Calculated values of mean nearest-neighbour distance and density for 15 crystals that contain oxygen are collected in the table. The calculations used PET-MAD-S 1.6 in UPET. Mean atomic masses are taken from the formula and are not results of the calculations.

| crystal | structure | mean nearest-neighbour distance (Å) | mean atomic mass (u) | density (g/cm³) |
|---|---|---|---|---|
| Al2SiO5 | P-1 | 1.7172 | 20.3 | 3.66 |
| GeO2 | Pbca | 1.8665 | 34.9 | 5.99 |
| MoTe3O12 | P4/mmm | 1.8909 | 41.9 | 5.12 |
| Li8PbO6 | R-3 | 1.9236 | 23.9 | 4.33 |
| NbInO4 | C2/m | 1.9387 | 45.3 | 5.27 |
| ScGaO3 | Pnma | 1.9828 | 32.5 | 5.38 |
| CaSb2O6 | P-31m | 2.0430 | 42.2 | 5.21 |
| BaTiO3 | Amm2 | 2.0625 | 46.6 | 5.95 |
| La2TiO5 | Pnma | 2.0686 | 50.7 | 5.44 |
| TaAgO3 | R-3c | 2.0728 | 67.4 | 9.29 |
| RbLiTa2O6 | R32 | 2.1156 | 55.0 | 7.32 |
| Sr3ZrTi2O9 | P4/mmm | 2.1266 | 39.6 | 5.16 |
| BaTi2PbO6 | P4/mmm | 2.1439 | 53.6 | 7.16 |
| BaCuO2 | P4/mmm | 2.1738 | 58.2 | 6.43 |
| BaZrSeO2 | P4/mmm | 2.4237 | 67.9 | 5.77 |

On the whole, the crystals with a higher mean atomic mass are also those with a higher density, with some exceptions. Against the trend, the density of NbInO4 (5.27 g/cm³) is lower than that of GeO2 (5.99 g/cm³), even though the mean atomic mass of NbInO4 is higher, 45.3 u against 34.9 u. Comparing volumes per atom, 14.28 Å³ for NbInO4 and 9.67 Å³ for GeO2, shows why NbInO4 is the less dense crystal despite its heavier atoms. Density is mean atomic mass divided by volume per atom, and here the volume difference wins. BaZrSeO2 and BaTi2PbO6 also go against the tendency. The mean atomic mass of BaZrSeO2 is higher, 67.9 u compared with 53.6 u, but the density of BaZrSeO2 is lower, 5.77 g/cm³ compared with 7.16 g/cm³. The volume per atom explains it. For BaZrSeO2 it is 19.55 Å³, for BaTi2PbO6 only 12.43 Å³. With density given by mean atomic mass over volume per atom, the extra room in BaZrSeO2 makes it the less dense crystal even though its atoms are heavier.